**Results for crystals of space group Cmcm: density and mean nearest-neighbour distance**

We calculate the density and mean nearest-neighbour distance of 6 crystals of space group Cmcm with PET-OMat-S in UPET, and the table below gives the results. The mean atomic mass does not come from the calculations: it follows from the formula.

```
crystal   mean atomic mass (u)  density (g/cm³)  mean nearest-neighbour distance (Å)
Al2Cu                       39            4.482                                 2.68
BaPb                       172            6.652                                 3.45
SrPb                       147            6.519                                 3.32
NdGa                       107            6.695                                 2.90
CsFe2Se3                    80            4.655                                 2.55
InCl                        75            4.002                                 2.87
```

CsFe2Se3 gives the smallest mean nearest-neighbour distance we find in this table, 2.55 Å, while BaPb gives the largest mean nearest-neighbour distance, 3.45 Å. We see mean atomic mass and mean nearest-neighbour distance move together in most rows: a crystal with a higher mean atomic mass usually has a larger mean nearest-neighbour distance. CsFe2Se3 and Al2Cu go against this tendency: CsFe2Se3 has the higher mean atomic mass (80 u against 39 u), yet its mean nearest-neighbour distance is smaller, 2.55 Å against 2.68 Å.